### Comparison of crystals that contain tungsten by entropy at 298 K and Debye temperature

We calculated the entropy at 298 K and Debye temperature for 14 crystals that contain tungsten using PET-OMAD-S in UPET, and the results are gathered in the table. No calculation is behind the mean atomic mass. It is fixed by the composition given in the formula.

| crystal | structure | entropy at 298 K (J/(K·mol of atoms)) | elastic Debye temperature (K) | mean atomic mass (u) |
|---|---|---|---|---|
| WSi3C4 | P3m1 | 14 | 643.79 | 39.5 |
| Sr2WMoO8 | I-4 | 24 | 324.85 | 48.6 |
| NbWSi4 | P4/mmm | 23 | 571.96 | 64.8 |
| AlWB | Cmcm | 19 | 545.35 | 73.9 |
| Ni8WMo | P4/m | 28 | 436.55 | 74.9 |
| CoW2B2 | Immm | 20 | 566.11 | 89.6 |
| RuWGe2 | Heusler | 37 | 296.89 | 107.5 |
| NbWMo2 | Cmmm | 31 | 352.14 | 117.2 |
| WAs | I4_1md | 33 | 311.00 | 129.4 |
| TiW2 | I4/mmm | 32 | 282.39 | 138.5 |
| ZrW2 | cubic Laves | 34 | 289.87 | 153.0 |
| TaW2 | Fmmm | 35 | 290.21 | 182.9 |
| TaW2 | I4/mmm | 35 | 296.94 | 182.9 |
| PtW | Pmma | 36 | 357.05 | 189.5 |

Looking down the table, you will see that a higher mean atomic mass mostly comes with a higher entropy at 298 K, although not in every case. The trend does not hold for RuWGe2 compared with ZrW2. Although RuWGe2 has the higher entropy at 298 K, 37 J/(K·mol of atoms) against 34 J/(K·mol of atoms), its mean atomic mass of 107.5 u is lower than the 153.0 u of ZrW2. The entropy at 298 K spans a range from 14 J/(K·mol of atoms) for WSi3C4 up to 37 J/(K·mol of atoms) for RuWGe2, which mark the lowest and highest values in the set.